### Calculated elastic constant C33, bulk modulus and lattice parameter a for crystals of space group P3m1 that contain selenium

Calculations with PBE in GPAW 26.7.0 gave the elastic constant C33, bulk modulus and lattice parameter a listed here. The table holds 10 crystals of space group P3m1 that contain selenium.

| crystal | C33 (GPa) | bulk modulus (GPa) | a (Å) |
|---|---|---|---|
| MgZn2SeS2 | 113.57 | 58.99 | 3.97 |
| BeCd2SeS2 | 125.74 | 55.70 | 3.98 |
| Ge2SnTeSe2 | 34.87 | 33.42 | 4.15 |
| Zn4Te2SeS | 104.31 | 51.21 | 4.15 |
| SnPb2SeS2 | 51.30 | 40.89 | 4.25 |
| ZnCd2Se3 | 86.77 | 48.22 | 4.26 |
| Mg3TeSeS | 75.76 | 43.04 | 4.30 |
| BeCd2Te2Se | 90.09 | 43.47 | 4.34 |
| MgCd3Se4 | 73.82 | 45.29 | 4.35 |
| MgCd3Te2Se2 | 65.08 | 38.01 | 4.50 |

Crystals with a higher bulk modulus mostly have a higher elastic constant C33 as well. The tendency does not hold for MgZn2SeS2 and BeCd2SeS2. The bulk modulus is 58.99 GPa for MgZn2SeS2 and 55.70 GPa for BeCd2SeS2. The elastic constant C33 is 113.57 GPa for MgZn2SeS2 and 125.74 GPa for BeCd2SeS2, so lower for MgZn2SeS2. Split the table in two. The 3 crystals that contain zinc have a mean elastic constant C33 of 101.55 GPa. The rest have a mean of 73.81 GPa. The elastic constant C33 ranges from 34.87 GPa for Ge2SnTeSe2 to 125.74 GPa for BeCd2SeS2.